The following table gives calculated values of band gap, ionisation energy and electron affinity for 6 films that contain selenium. All calculations used PBEsol+D3(BJ) and were run in VASP 6.6.1. These calculations start from structures relaxed with PBEsol.

| crystal | crystal structure | film | band gap (eV) | ionisation energy (eV) | electron affinity (eV) |
|---|---|---|---|---|---|
| K4TeSe(11-20) | R-3m | 11.1 Å | 1.8 | 3.77 | 1.944 |
| Na2Li2TeSe(11-20) | R3m | 9.4 Å | 2.2 | 4.47 | 2.228 |
| Sb4Te3Se3(010) | C2/m | 8.3 Å | 0.8 | 4.92 | 4.083 |
| BaSeS3(001) | P2_1/m | 13.6 Å | 1.0 | 4.92 | 3.907 |
| CdSe(10-10) | wurtzite | 18.6 Å | 0.9 | 5.68 | 4.759 |
| MgZnSe2(11-20) | R3m | 8.2 Å | 2.3 | 5.98 | 3.717 |

Crystals with a larger band gap tend to have a smaller electron affinity. Compare MgZnSe2(11-20) and K4TeSe(11-20): the band gap is 2.3 eV for MgZnSe2(11-20) and 1.8 eV for K4TeSe(11-20), so MgZnSe2(11-20) has the larger band gap. Its electron affinity, however, is larger: 3.717 eV against 1.944 eV.